Density and volume per atom of crystals that contain indium

The density and volume per atom shown here were obtained from PBE calculations in VASP for 11 crystals that contain indium. The mean atomic mass was not calculated in the runs. It was worked out from the chemical formula.

```
crystal,structure,mean atomic mass (u),density (g/cm³),volume per atom (Å³)
In4Fe,Im-3m,103.0,7.179,23.83
InReSe4,F-43m,102.8,7.394,23.09
InCd3O,P4mm,93.6,5.512,28.20
GaIn3SbN,Cmmm,91.7,5.140,29.61
InAs3,Im-3m,84.9,6.414,21.98
In2C,antifluorite,80.6,6.742,19.84
TaInS3,I4/mcm,78.4,5.979,21.77
InCo2,I4/mmm,77.6,7.413,17.37
In2BAs3,I4/mmm,77.5,5.435,23.69
Ga3InN4,P-4m2,47.5,6.188,12.75
InH2F3,P3m1,29.0,4.053,11.87
```

GaIn3SbN came out with the largest volume per atom, 29.61 Å³, and InH2F3 with the smallest volume per atom, 11.87 Å³. I found that a larger volume per atom usually went together with a higher mean atomic mass. The trend was broken by In2BAs3 and In2C: although the volume per atom of In2BAs3 (23.69 Å³) was larger than that of In2C (19.84 Å³), its mean atomic mass (77.5 u) was lower than that of In2C (80.6 u). GaIn3SbN and In4Fe likewise went against the tendency. In our results GaIn3SbN showed the larger volume per atom (29.61 Å³ versus 23.83 Å³) together with a lower mean atomic mass (91.7 u versus 103.0 u).